Collected here are 9 crystals of space group P3m1 together with their formation energy and density, as calculated in VASP with PBE.

```
crystal     formation energy (eV/atom)  density (g/cm³)
In2CS                            0.248            5.270
Ga3InAsP3                       -0.321            4.450
In8P3N5                          0.109            5.744
B3As2N                           0.211            4.779
Hf5NbC3N3                       -1.348           12.331
Zr2Nb4C3N3                      -0.981            7.632
AlIn2SbP2                       -0.209            4.444
NaAlGaAgO4                      -1.736            5.031
GaIn5P6                         -0.240            4.501
```

In this table, the formation energy and the density show no clear relation to each other. The mean density is 8.411 g/cm³ for the 3 crystals that contain carbon and 4.825 g/cm³ for those that do not.